For this exercise we took 6 crystals that contain indium and calculated their band gaps with r2SCAN+rVV10, using VASP. The results are in the table. All structures had been relaxed with PBE before we ran the calculations described here. The column with the mean atomic mass was taken from the formulas, not from the calculations.

| crystal | structure | band gap (eV) | mean atomic mass (u) |
|---|---|---|---|
| AlInP2 | P-4m2 | 1.894 | 50.94 |
| Sc3AlInN5 | C2/c | 1.460 | 34.67 |
| MgHfIn2O6 | P-6m2 | 0.507 | 52.84 |
| GaInBiAs | Pmm2 | 0.000 | 117.11 |
| InPt5As | P4/mmm | 0.000 | 166.45 |
| InTl | Fd-3m | 0.000 | 159.60 |

Next we compared the mean atomic mass with the band gap. Crystals with a higher mean atomic mass mostly had a smaller band gap, though not in every case. The trend did not hold for every pair. AlInP2 had the higher mean atomic mass (50.94 u against 34.67 u), yet its band gap (1.894 eV) was larger than that of Sc3AlInN5 (1.460 eV).